Crystals that contain carbon: calculated density, elastic constant C44 and elastic constant C11

Listed here are 7 crystals that contain carbon together with their density, elastic constant C44 and elastic constant C11, as calculated in MACE at the MACE-MPA-0 level.

```
crystal	structure	density (g/cm³)	C44 (GPa)	C11 (GPa)
Zr3Hf2C5	R-3m	8.84	195	531.22
LaMn2Ge2C	P4/mmm	7.39	55	225.61
NbVSiC	R3m	5.85	60	262.89
Si4SnC5	I-4	4.20	180	339.02
Al6P2C3	R-3m	2.72	37	171.27
Si9C	I-4m2	2.42	67	145.49
CaC2	I4/mmm	2.17	5	106.85
```

The elastic constant C11 and the density tend to go up and down together across the table. The tendency does not hold for LaMn2Ge2C and Si4SnC5. Although LaMn2Ge2C has a higher density (7.39 g/cm³, against 4.20 g/cm³ for Si4SnC5), its elastic constant C11 of 225.61 GPa is lower than the 339.02 GPa of Si4SnC5. In terms of density, Zr3Hf2C5 comes top with 8.84 g/cm³ and CaC2 bottom with 2.17 g/cm³.